**Densities of crystals that contain sulfur**

Below are 18 crystals that contain sulfur. Their densities were calculated with LDA. The program was CP2K 2026.2. Note the difference between the columns. The mean atomic mass follows from the formula, not from the calculations.

| crystal | density (g/cm³) | mean atomic mass (u) |
|---|---|---|
| NaScS2 (R-3m) | 2.9 | 33 |
| NaTiSeS (Pmm2) | 3.0 | 45 |
| Mg2TeS (P3m1) | 3.2 | 52 |
| Ca2SO (P-4m2) | 3.2 | 32 |
| SiS2 (Pa-3) | 3.4 | 31 |
| Mg4Te2SeS (Pm) | 3.4 | 58 |
| SnS (zinc blende) | 3.9 | 75 |
| ZrSn3S8 (R-3m) | 4.4 | 59 |
| ZnIn2S4 (P6_3mc) | 4.6 | 60 |
| ZrCdS3 (R-3c) | 4.6 | 60 |
| CuS (P6_3/mmc) | 5.0 | 48 |
| InAgSeS (I2_12_12_1) | 5.6 | 83 |
| Cd2TeS (Cm) | 5.6 | 96 |
| Ge6Te2Se3S (C2/m) | 6.0 | 80 |
| Sn2SeS (Amm2) | 6.1 | 87 |
| Sn5TeSe2S2 (Imm2) | 6.1 | 94 |
| CdHgS2 (P6_3mc) | 6.4 | 94 |
| ZnHg3SeS3 (Pm) | 7.3 | 105 |

ZnHg3SeS3 has the highest density, with 7.3 g/cm³. NaScS2 has the lowest, with 2.9 g/cm³. As a rule, a higher density goes with a higher mean atomic mass in this table. Compare CuS with SnS. CuS has a density of 5.0 g/cm³, SnS one of 3.9 g/cm³. Still, CuS has a lower mean atomic mass, with 48 u against 75 u. The atoms of SnS are heavier than those of CuS. Yet SnS has the lower density. The reason is the volume per atom: 32.0 Å³ for SnS, 16.0 Å³ for CuS. The extra volume more than makes up for the heavier atoms. SiS2 and NaTiSeS also depart from the tendency: SiS2 has the higher density (3.4 g/cm³ against 3.0 g/cm³), yet its mean atomic mass is lower (31 u against 45 u). NaTiSeS has the heavier atoms. Still, it is the less dense of the two. Its atoms take up more room, 24.8 Å³ per atom against 15.1 Å³ for SiS2. Density is mean atomic mass over volume per atom, so this explains the result.